### Electron affinity and minimum direct gap of films with (110) faces

Calculations with r2SCAN in VASP give the electron affinity and minimum direct gap for the 15 films with (110) faces in the table below.

```
crystal          crystal structure             film  electron affinity (eV)  minimum direct gap (eV)
NbN(110)                    I4_1md            6.1 Å                     2.6                     0.42
AlN(110)               zinc blende           20.1 Å                     2.5                     3.43
SnC(110)               zinc blende  5.4 Å, H-capped                     2.2                     2.81
Pb2SeS(110)                 P4/mmm           12.0 Å                     3.1                     1.54
Ge(110)                       Ia-3  9.8 Å, H-capped                     4.2                     0.20
CuI(110)               zinc blende            8.4 Å                     2.7                     2.14
AlSb(110)              zinc blende            4.4 Å                     3.7                     1.90
InSb(110)              zinc blende            7.0 Å                     4.4                     1.05
Rb2ICl(110)                 P4/mmm            8.8 Å                     1.2                     4.35
ZnO(110)                  P4_2/mnm            9.8 Å                     4.5                     1.53
TiCoBi(110)           half-Heusler            4.2 Å                     4.0                     0.53
MgSnAs2(110)                 I-42d            6.5 Å                     4.6                     0.80
MgPb2Te2Se(110)               I4mm            9.4 Å                     3.6                     1.23
SiC(110)               zinc blende  9.2 Å, H-capped                     2.9                     2.41
InN(110)               zinc blende            8.8 Å                     4.7                     0.65
```

Crystals with a larger electron affinity mostly have a smaller minimum direct gap. ZnO(110) and NbN(110) go against the tendency. Although the electron affinity of ZnO(110) is larger (4.5 eV versus 2.6 eV), its minimum direct gap is larger than that of NbN(110) (1.53 eV versus 0.42 eV). Of all the crystals in the table, InN(110) has the largest electron affinity, 4.7 eV, and Rb2ICl(110) the smallest, 1.2 eV.